# Ionisation energy, band gap, electron affinity and mean nearest-neighbour distance across films with (110) faces

The table below lists ionisation energy, band gap, electron affinity and mean nearest-neighbour distance for 8 films with (110) faces. All values are calculated, using revPBE in SIESTA.

```
crystal        crystal structure                    film  ionisation energy (eV)  band gap (eV)  electron affinity (eV)  mean nearest-neighbour distance (Å)
TiO2(110)                   C2/m                  10.7 Å                     7.1            2.7                   4.369                                1.838
CdBiS2Br(110)               C2/m                   7.8 Å                     6.1            2.0                   4.061                                2.631
BeTe(110)            zinc blende                   9.9 Å                     5.3            1.6                   3.664                                2.430
CuInS2(110)                I-42d                   3.9 Å                     5.3            1.3                   3.967                                2.367
Ga2AsP(110)                    –   8 Å, P at the surface                     4.9            1.1                   3.782                                2.428
GaAs(110)                      –  8 Å, As at the surface                     4.6            1.1                   3.588                                2.489
BP(110)              zinc blende                   6.4 Å                     5.7            0.8                   4.932                                1.941
Ga2SbAs(110)                   –  8 Å, Sb at the surface                     4.0            0.5                   3.435                                2.520
```

Ga2SbAs(110) has the lowest ionisation energy here, 4.0 eV. At the other end is TiO2(110), with 7.1 eV. Electron affinity and ionisation energy tend to go together. Where the electron affinity is larger, the ionisation energy is usually higher too. The trend breaks for Ga2AsP(110) and BeTe(110). Their electron affinities are 3.782 eV and 3.664 eV, their ionisation energies 4.9 eV and 5.3 eV. So Ga2AsP(110) has the larger electron affinity but a lower ionisation energy. The 3 crystals that contain gallium have a mean ionisation energy of 4.5 eV. The others average 5.9 eV.